This table reports calculated band gaps for 10 crystals of space group P4/m. The calculations used PBE in CP2K. The crystal structures had been relaxed beforehand with PBEsol. Unlike the other quantities, the mean atomic mass is obtained from the formula rather than from the calculations.

```
crystal	band gap (eV)	mean atomic mass (u)
Cs2SnPbI6	0.7	135.3
ReMoS6	0.0	59.3
Sr4ZrHf3O12	4.0	58.5
Sr2HfSnO6	3.6	56.8
HfGe2SnO6	1.6	53.8
CrReS6	0.0	53.8
Li2WPbO6	0.4	50.1
Li2NbBiO6	0.0	41.2
Li2WGeO6	1.7	36.6
Sc8AlInN10	0.6	32.1
```

A mean band gap of 3.1 eV is found for the 3 crystals that contain hafnium, against 0.5 eV for the rest. Within the present data, the band gap gives no clear indication of the mean atomic mass. Not all of these crystals are necessarily accessible. Calculations of this kind do not decide the question, and some crystals exist only on paper.